I calculated the maximum atomic spin moment, maximum shift of a host atom, gap between filled and empty levels and defect formation energy of 14 fluorine interstitials with PBEsol in the unnamed code, and the table below lists the results.

| crystal | crystal structure | defect | max. spin moment of an atom (μB) | max. shift of a host atom (Å) | gap between filled and empty levels (eV) | defect formation energy (eV) |
|---|---|---|---|---|---|---|
| NaLiAl2Se4 | C222_1 | F interstitial, cell of 33 atoms | 0.19 | 0.97 | 0.000 | −2.7 |
| GaIn3O6 | R3 | F interstitial, cell of 41 atoms | 0.14 | 0.19 | 0.000 | 0.9 |
| CdPtF6 | R-3 | F interstitial, cell of 33 atoms | 0.15 | 1.09 | 0.000 | 0.4 |
| LaScFeBiO6 | R3 | F interstitial, cell of 31 atoms | 3.73 | 1.19 | 0.000 | −1.7 |
| GeBi2O5 | Cmc2_1 | F interstitial, cell of 33 atoms | 0.14 | 0.73 | 0.071 | −0.9 |
| Ga3AsN2 | Cmc2_1 | F interstitial, cell of 37 atoms | 0.21 | 0.31 | 0.104 | −0.9 |
| NiF2 | P4_2/mnm | F interstitial, cell of 25 atoms | 1.77 | 0.53 | 0.184 | 3.2 |
| PbClF | Pmmn | F interstitial, −2% biaxial strain in the (100) plane, cell of 25 atoms | 0.32 | 0.30 | 0.200 | 0.2 |
| LiCoO2 | R-3m | F interstitial, cell of 29 atoms | 0.27 | 0.49 | 0.238 | 1.4 |
| MgZnO2 | P4/mmm | F interstitial, cell of 33 atoms | 0.55 | 0.93 | 0.552 | 2.0 |
| InHO2 | Pmn2_1 | F interstitial, cell of 33 atoms | 0.29 | 0.49 | 0.629 | 1.1 |
| K2TiF6 | P-3m1 | F interstitial, cell of 28 atoms | 0.35 | 0.67 | 0.827 | 0.9 |
| MgO | rock salt | F interstitial, cell of 55 atoms | 0.57 | 0.78 | 1.104 | 2.4 |
| SiGeO4 | Cmmm | F interstitial, cell of 25 atoms | 0.53 | 0.80 | 1.142 | 3.7 |

On the whole, the defect formation energy is higher where the gap between filled and empty levels is larger. An exception I find is the F interstitial in K2TiF6, whose gap between filled and empty levels (0.827 eV) is larger than that of the F interstitial in NiF2 (0.184 eV) while its defect formation energy (0.9 eV) is lower than that of the F interstitial in NiF2 (3.2 eV). All defects here are neutral. Their energies refer to exchanging atoms with the pure elements.